# Crystals that contain arsenic and their calculated Debye temperature, mean nearest-neighbour distance, shear modulus and longitudinal speed of sound

For 11 crystals that contain arsenic, the Debye temperature, mean nearest-neighbour distance, shear modulus and longitudinal speed of sound were calculated with PET-OMat-S, using UPET 0.3.1, and the results are collected in the table.

| crystal | structure | elastic Debye temperature (K) | mean nearest-neighbour distance (Å) | shear modulus (GPa) | longitudinal speed of sound (km/s) |
|---|---|---|---|---|---|
| Mn2AsP | P2_1/c | 521.82 | 2.3063 | 94.75 | 6.4 |
| AlGa5As5N | Pm | 345.24 | 2.3101 | 41.76 | 5.0 |
| Mg2Si2AsP3 | C2 | 413.42 | 2.3500 | 31.29 | 6.5 |
| AlGa5As2P4 | Cm | 391.94 | 2.3984 | 45.39 | 5.6 |
| Ga7As5P2 | R3m | 337.84 | 2.4424 | 40.44 | 5.0 |
| Al3GaSbAs2P | Cm | 352.03 | 2.4721 | 36.75 | 5.4 |
| AlInAsP | Pmm2 | 327.20 | 2.4754 | 34.38 | 5.1 |
| Al2CuAsTe2 | I-4m2 | 272.36 | 2.5417 | 28.00 | 4.5 |
| Al2InSbAs2 | Imm2 | 277.85 | 2.5692 | 28.34 | 4.6 |
| In7As6P | R3 | 243.36 | 2.6470 | 26.69 | 4.0 |
| Mg2HgAs2 | P3m1 | 184.37 | 2.7523 | 14.17 | 3.5 |

Crystals with a higher Debye temperature tend to have a smaller mean nearest-neighbour distance. Compare AlGa5As2P4 with AlGa5As5N: although AlGa5As2P4 has the higher Debye temperature, 391.94 K as opposed to 345.24 K, its mean nearest-neighbour distance (2.3984 Å) is larger than that of AlGa5As5N (2.3101 Å).